**Minimum direct gap, mean nearest-neighbour distance and electron affinity of films with (001) faces**

For 9 films with (001) faces, the minimum direct gap, mean nearest-neighbour distance and electron affinity listed here come from calculations with LDA, carried out in Quantum ESPRESSO 7.5.

```
crystal	crystal structure	film	minimum direct gap (eV)	mean nearest-neighbour distance (Å)	electron affinity (eV)
ZrSO(001)	P2_13	11.3 Å	1.9	2.166	3.06
Al2O3(001)	C2/m	10.9 Å	2.9	1.754	3.99
TiO2(001)	P4_2/mnm	4.4 Å	1.5	1.848	4.21
Ti3O5(001)	Cmcm	4.9 Å	0.8	1.839	4.28
AlGaInN3(001)	P2_1	9.8 Å	1.7	1.887	4.66
Fe3Se2S4(001)	–	8 Å, Se at the surface	0.3	2.150	4.68
FeS2(001)	–	8 Å, S at the surface	0.5	2.133	4.75
RuP4(001)	P-1	11.6 Å	0.2	2.203	5.03
Ti3S2O4(001)	–	9 Å, S at the surface	0.5	1.911	5.76
```

In most cases, the crystals with the larger electron affinity turn out to be the ones with the smaller minimum direct gap. Ti3S2O4(001) and Fe3Se2S4(001) go against the tendency: Ti3S2O4(001) has the larger electron affinity of the two (5.76 eV against 4.68 eV), while its minimum direct gap is larger (0.5 eV against 0.3 eV).